For 16 crystals of space group Imma, the table gives the formation energies as calculated with PBEsol in GPAW 26.7.0. Unlike the other columns, the mean atomic mass is taken from the formula, not from the calculations.

\begin{tabular}{lrr}
\hline
crystal & formation energy (eV/atom) & mean atomic mass (u) \\
\hline
AuPt & 0.068 & 196.03 \\
WSe3 & -0.081 & 105.19 \\
BaGe5 & -0.256 & 83.41 \\
MgZnNi & -0.272 & 49.46 \\
Hf4SiC & -0.356 & 125.68 \\
TiSnTe4 & -0.368 & 112.83 \\
Pb2TeSe & -0.431 & 155.24 \\
YMgIr & -0.449 & 101.81 \\
LiInTe2 & -0.493 & 94.24 \\
PbSnS2 & -0.507 & 97.51 \\
AlGaS3 & -0.724 & 38.58 \\
ZrSnS4 & -0.954 & 56.36 \\
ScAl2InN4 & -0.978 & 33.72 \\
ZnCdSiO4 & -1.723 & 38.55 \\
MgTiO3 & -2.911 & 24.03 \\
SrZrO3 & -3.388 & 45.37 \\
\hline
\end{tabular}

No crystal here exceeds AuPt in formation energy, and none falls below SrZrO3. As a tendency, the mean atomic mass is higher in those crystals whose formation energy is higher. The tendency does not hold for BaGe5 and Pb2TeSe. Although BaGe5 has a higher formation energy (-0.256 eV/atom, compared with -0.431 eV/atom), its mean atomic mass is lower: 83.41 u against 155.24 u. Averaged over the 3 crystals that contain oxygen, the formation energy is -2.674 eV/atom. Over the remaining crystals it is -0.446 eV/atom.